Density and volume per atom for a set of crystals that contain nitrogen

Below are the density and volume per atom of 13 crystals that contain nitrogen. They come from MACE-MPA-0 calculations in MACE.

```
crystal,structure,density (g/cm³),volume per atom (Å³)
TaNb4VN6,P4/mmm,8.86,10.740
Lu2Al3N5,Immm,7.90,10.524
SrTaNO2,Ama2,7.79,13.405
Sc2Ga2InN5,R3m,6.21,11.081
AlGa2In3N6,Cm,6.07,13.562
Ga3As2N,P3m1,5.28,19.546
AlB3Sb2N2,P3m1,5.24,13.097
Al3Ga5N8,Cm,4.97,11.312
ScGaN2,P-6m2,4.77,12.423
Al2GaN3,Imm2,4.18,10.984
ScV2Ni2N5,Cmmm,3.93,14.121
ScAl3N4,Pm,3.27,11.552
Al3BN4,Cm,3.24,9.464
```

For volume per atom, Ga3As2N stands at the top with 19.546 Å³. Al3BN4 stands at the bottom with 9.464 Å³. Density and volume per atom vary without a clear pattern across the table. Density is the mean atomic mass divided by the volume per atom. With mass in u and volume in Å³, multiplying by 1.6605 gives g/cm³. Ga3As2N and AlB3Sb2N2 nearly match in density: 5.28 g/cm³ against 5.24 g/cm³. In volume per atom they do not: 19.546 Å³ against 13.097 Å³.